# Elastic constant C13, minimum optical phonon frequency and density in crystals of space group P-62m

Listed are 19 crystals of space group P-62m with their elastic constant C13, minimum optical phonon frequency and density, as calculated with PET-MAD-S 1.6 in UPET 0.3.1. Mean atomic mass is fixed by the formula and needs no calculation.

<table>
<tr><th>crystal</th><th>mean atomic mass (u)</th><th>C13 (GPa)</th><th>min. optical phonon at Γ (cm⁻¹)</th><th>density (g/cm³)</th></tr>
<tr><td>Ta3V7C6</td><td>61</td><td>122</td><td>96.0</td><td>9.676</td></tr>
<tr><td>ScIrAs</td><td>104</td><td>109</td><td>46.4</td><td>10.538</td></tr>
<tr><td>Y3SiF5</td><td>43</td><td>8</td><td>74.3</td><td>4.113</td></tr>
<tr><td>Ta5NbN6</td><td>90</td><td>118</td><td>152.8</td><td>13.089</td></tr>
<tr><td>ScTi5</td><td>47</td><td>60</td><td>125.6</td><td>4.240</td></tr>
<tr><td>Y3GeF5</td><td>48</td><td>28</td><td>83.8</td><td>4.545</td></tr>
<tr><td>Hf3P2S3</td><td>87</td><td>21</td><td>51.4</td><td>7.422</td></tr>
<tr><td>Ga2InAu3C3</td><td>98</td><td>55</td><td>17.5</td><td>10.129</td></tr>
<tr><td>ScRuB</td><td>52</td><td>93</td><td>112.9</td><td>6.691</td></tr>
<tr><td>Y3CF5</td><td>42</td><td>-23</td><td>33.1</td><td>4.801</td></tr>
<tr><td>Rb5AgSe3</td><td>86</td><td>0</td><td>14.8</td><td>3.488</td></tr>
<tr><td>LuRuB</td><td>96</td><td>96</td><td>50.0</td><td>11.316</td></tr>
<tr><td>Ta2WN3</td><td>98</td><td>145</td><td>145.4</td><td>14.517</td></tr>
<tr><td>Na2V3TeS6</td><td>43</td><td>10</td><td>47.7</td><td>3.806</td></tr>
<tr><td>Rb5AuSe3</td><td>96</td><td>0</td><td>16.9</td><td>3.840</td></tr>
<tr><td>Ga2InAg3C3</td><td>68</td><td>34</td><td>44.8</td><td>7.027</td></tr>
<tr><td>Ti3In3Ir2</td><td>109</td><td>87</td><td>79.4</td><td>10.226</td></tr>
<tr><td>NaSrSb</td><td>77</td><td>16</td><td>79.3</td><td>4.058</td></tr>
<tr><td>K5AgTe3</td><td>76</td><td>0</td><td>34.1</td><td>2.890</td></tr>
</table>

Crystals with a higher density generally have a higher elastic constant C13. Although the density of Y3CF5 is higher than that of Na2V3TeS6 (4.801 g/cm³ against 3.806 g/cm³), its elastic constant C13 is lower (-23 GPa against 10 GPa). Hf3P2S3 and ScTi5 also depart from the tendency: Hf3P2S3 has the higher density (7.422 g/cm³ against 4.240 g/cm³), yet its elastic constant C13 is lower (21 GPa against 60 GPa). Crystals that contain tantalum, 3 in number, average an elastic constant C13 of 128 GPa, the others 37 GPa. Among these crystals the elastic constant C13 is highest for Ta2WN3 (145 GPa) and lowest for Y3CF5 (-23 GPa). Along Y3CF5 -23 GPa, Y3SiF5 8 GPa, Y3GeF5 28 GPa, with one element descending its group, the elastic constant C13 grows at every step.